## Density, band gap, volume per atom and formation energy for a set of crystals of space group I2_12_12_1

All density, band gap, volume per atom and formation energy values in the following table come from r2SCAN calculations in VASP. The table covers 9 crystals of space group I2_12_12_1.

| crystal | density (g/cm³) | band gap (eV) | volume per atom (Å³) | formation energy (eV/atom) |
|---|---|---|---|---|
| Sr2Au3PdGe4 | 9.18 | 0.00 | 21.028 | −0.5748 |
| LaHfNO2 | 8.75 | 2.87 | 13.798 | −3.2099 |
| Hf3SnO8 | 7.83 | 4.53 | 13.822 | −3.3698 |
| BeSnTeC | 5.71 | 0.00 | 19.428 | 0.4332 |
| MgSnBiP | 5.24 | 0.27 | 30.325 | −0.1856 |
| CdSnAsP | 5.20 | 0.35 | 26.897 | −0.1820 |
| AlGaSbAs | 4.71 | 1.02 | 25.840 | −0.3725 |
| GeSeS | 3.89 | 2.23 | 26.151 | −0.3572 |
| TiSeS | 3.17 | 1.31 | 27.747 | −1.1475 |

A larger band gap tends to come with a lower formation energy here, although the pattern is not strict. Compare CdSnAsP with Sr2Au3PdGe4: with band gap values of 0.35 eV and 0.00 eV, the band gap of CdSnAsP is larger. Its formation energy, however, is higher, at −0.1820 eV/atom against −0.5748 eV/atom.